I ran r2SCAN+D3(BJ)-ATM calculations in the unnamed plane-wave code on 13 indium-doped crystals, and the table below collects their substitution energy, change in volume per atom and distance to the site's neighbours.

\begin{tabular}{lrrrrr}
\hline
crystal & crystal structure & defect & substitution energy (eV) & change in volume (\%) & mean distance to neighbours (Å) \\
\hline
CuAgHgSiSe4 & I-4 & In-doped, cell of 32 atoms & -0.265 & 0.70 & 2.7389 \\
AuIrMo6 & Pm-3 & In-doped, cell of 32 atoms & -0.125 & 0.36 & 2.8225 \\
SrHg & CsCl type & In-doped, cell of 32 atoms & 0.087 & 0.55 & 3.4500 \\
MgCu2SiS4 & Pmn2\_1 & In-doped, cell of 32 atoms & 0.945 & 2.84 & 2.4352 \\
ZnCu2SiSe4 & Pmn2\_1 & In-doped, cell of 32 atoms & 1.399 & 2.56 & 2.7397 \\
Zn3Ga2Se6 & R3 & In-doped, cell of 33 atoms & 1.605 & 2.42 & 2.6900 \\
ZnGeO3 & Pnma & In-doped, cell of 40 atoms & 2.490 & 3.26 & 2.1011 \\
Mg2GeO4 & spinel & In-doped, cell of 56 atoms & 3.343 & 2.20 & 2.0306 \\
TaMoTeS3 & P3m1 & In-doped, cell of 24 atoms & 3.594 & 2.65 & 2.5968 \\
ScS & rock salt & In-doped, cell of 54 atoms & 4.057 & 1.60 & 2.7294 \\
SiC & zinc blende & In-doped, cell of 54 atoms & 4.627 & 1.89 & 2.1183 \\
ScVO4 & I4\_1/a & In-doped, cell of 24 atoms & 7.243 & 5.53 & 2.0722 \\
ZrO2 & P2\_1/c & In-doped, cell of 48 atoms & 8.243 & 0.64 & 2.2196 \\
\hline
\end{tabular}

I see a tendency for a higher substitution energy to go with a smaller distance to the site's neighbours. It is not without exceptions. I note an exception in In-doped ZrO2 and In-doped Mg2GeO4. The substitution energy is 8.243 eV for In-doped ZrO2 and 3.343 eV for In-doped Mg2GeO4, and the distance to the site's neighbours is 2.2196 Å and 2.0306 Å, so the distance to the site's neighbours of In-doped ZrO2 is larger.

Likewise, In-doped ScS and In-doped MgCu2SiS4 do not follow the pattern. The higher substitution energy belongs to In-doped ScS (4.057 eV vs. 0.945 eV for In-doped MgCu2SiS4), while the distance to the site's neighbours of In-doped ScS, 2.7294 Å, is larger than that of In-doped MgCu2SiS4, 2.4352 Å. The largest distance to the site's neighbours in the table belongs to In-doped SrHg, at 3.4500 Å, and the smallest to In-doped Mg2GeO4, at 2.0306 Å. The 4 crystals that contain oxygen have a mean distance to the site's neighbours of 2.1059 Å. The others average 2.7023 Å.